This table covers 8 point defects in crystals that contain gallium and gives maximum shift of a host atom and outward shift of the neighbours for each. The values come from r2SCAN calculations run in VASP.

| crystal | crystal structure | defect | max. shift of a host atom (Å) | mean outward shift of neighbours (Å) |
|---|---|---|---|---|
| Ga3InN4 | P3m1 | Ga vacancy (site 3 of 3), cell of 31 atoms | 0.225 | 0.22 |
| Al2GaB3N6 | P31m | B vacancy, cell of 35 atoms | 0.388 | 0.09 |
| Ga8Sb2As3P3 | Pm | As-on-Ga antisite (site 2 of 8), cell of 32 atoms | 0.127 | 0.09 |
| Li2Ga2SiGe | P-4m2 | Ge-on-Ga antisite, cell of 24 atoms | 0.053 | 0.04 |
| Ga2In2SbAs3 | R3m | Ga-on-As antisite (next to 3 Ga and 1 In), cell of 32 atoms | 0.123 | −0.07 |
| ScAlGa3InN6 | R3 | N vacancy (next to 3 Ga and 1 Sc), cell of 23 atoms | 0.226 | −0.09 |
| MgGa3 | P6_3/mmc | Mg vacancy, cell of 23 atoms | 0.140 | −0.11 |
| Ga2AsP | R3m | P vacancy, cell of 27 atoms | 0.636 | −0.18 |

Across these rows, outward shift of the neighbours and maximum shift of a host atom vary without a clear pattern. The mean outward shift of the neighbours is 0.07 Å for the 3 crystals that contain nitrogen, and −0.05 Å for the rest.